**Crystals that contain molybdenum: density and mean nearest-neighbour distance**

We use UPET to calculate, with PET-OMat-S, the density and mean nearest-neighbour distance of 10 crystals that contain molybdenum. The table collects the results. The mean atomic mass does not come from the calculations. It follows from the formula.

| crystal | structure | density (g/cm³) | mean atomic mass (u) | mean nearest-neighbour distance (Å) |
|---|---|---|---|---|
| Na2TiMoO6 | Pmm2 | 3.9 | 28.6 | 1.944 |
| TiMoN2 | Pmm2 | 7.2 | 43.0 | 2.151 |
| SrMoSnO6 | P312 | 4.9 | 44.3 | 2.030 |
| WMoO6 | P4/n | 5.5 | 47.0 | 1.838 |
| MoPbO4 | Cmmm | 6.7 | 61.2 | 2.007 |
| TaMoCN | P-6 | 11.0 | 75.7 | 2.077 |
| CoNiMo2 | Pmmm | 9.9 | 77.4 | 2.615 |
| HfMoSi | Ima2 | 10.2 | 100.8 | 2.617 |
| InMo | P4/nmm | 9.1 | 105.4 | 2.799 |
| WMo5 | P2/m | 11.6 | 110.6 | 2.739 |

The mean nearest-neighbour distance and the mean atomic mass mostly go up together in this table. Compare TiMoN2 and MoPbO4. The mean nearest-neighbour distance of TiMoN2 is larger, 2.151 Å against 2.007 Å, but its mean atomic mass is lower: 43.0 u against 61.2 u. The mean nearest-neighbour distance is largest for InMo and smallest for WMoO6: 2.799 Å against 1.838 Å.